### Computed values for point defects in crystals that contain tungsten: density of states near the Fermi level, distance to the site's neighbours and change in volume per atom

This table gives 7 point defects in crystals that contain tungsten and their density of states near the Fermi level, distance to the site's neighbours and change in volume per atom. All values come from PBEsol calculations run in Quantum ESPRESSO.

\begin{tabular}{lrrrrr}
\hline
crystal & crystal structure & defect & DOS within 0.4 eV of the Fermi level (states/eV per atom) & mean distance to neighbours (Å) & change in volume (\%) \\
\hline
HfWN2 & P-6 & 11.1\% Mo & 0.156 & 2.008 & -0.078 \\
TaWN2 & Pmm2 & 8.33\% O & 0.411 & 2.232 & 0.249 \\
Nb2WCN2 & P3m1 & O-doped, cell of 24 atoms & 0.128 & 2.236 & 0.110 \\
W2MoN3 & P-62c & Sn-doped, cell of 36 atoms & 0.452 & 2.394 & 2.658 \\
TaW & Cmmm & 6.25\% Fe & 0.675 & 2.739 & -0.945 \\
TiW2 & CdI2 type & Zr-doped, cell of 27 atoms & 0.905 & 2.776 & 1.107 \\
Nb3W & Pmmm & 16.7\% Ta, −0.8\% biaxial strain in the (100) plane & 0.998 & 2.795 & -0.058 \\
\hline
\end{tabular}

The distance to the site's neighbours and the density of states near the Fermi level tend to rise together. A larger distance to the site's neighbours usually goes with a higher density of states near the Fermi level. O-doped Nb2WCN2 goes against this tendency when set beside HfWN2 with 11.1% Mo. Its distance to the site's neighbours is larger (2.236 Å against 2.008 Å). Its density of states near the Fermi level is lower (0.128 states/eV per atom against 0.156 states/eV per atom).